### Table of maximum atomic spin moment and distance to the site's neighbours for point defects in crystals that contain oxygen

The values below are calculated, not measured. They give the maximum atomic spin moment and distance to the site's neighbours of 12 point defects in crystals that contain oxygen, from PBEsol runs in the unnamed code.

| crystal | crystal structure | defect | max. spin moment of an atom (μB) | mean distance to neighbours (Å) |
|---|---|---|---|---|
| ZrSiO4 | I4_1/a | Sb-doped, cell of 48 atoms | 0.17 | 1.966 |
| TiBi2O5 | Cmc2_1 | P-doped, cell of 32 atoms | 0.39 | 2.332 |
| ZnO | zinc blende | Mn-doped, cell of 54 atoms | 3.93 | 2.002 |
| Ga2O3 | C2/m | Cu-doped, cell of 30 atoms | 0.82 | 1.876 |
| ZrHf3O8 | Pmm2 | 6.25% N | 0.50 | 2.079 |
| LaSc2RuO6 | R3 | Al-doped, cell of 40 atoms | 0.58 | 1.969 |
| NaNiO2 | C2/m | 5.56% N | 0.71 | 1.847 |
| GeO2 | P4_12_12 | In-doped, cell of 24 atoms | 0.20 | 2.032 |
| Zn2GaNO2 | Cmc2_1 | Cd-doped, cell of 36 atoms | 0.25 | 2.154 |
| NiO | R-3m | Cu-doped, cell of 28 atoms | 1.28 | 2.124 |
| GaAgO2 | Pna2_1 | P-doped, cell of 32 atoms | 0.16 | 2.309 |
| Si2CO6 | C2 | 16.7% B | 0.14 | 1.452 |

Knowing the maximum atomic spin moment of a crystal here does not tell us much about its distance to the site's neighbours. P-doped TiBi2O5 has the largest distance to the site's neighbours in the table, 2.332 Å. Si2CO6 with 16.7% B has the smallest, 1.452 Å.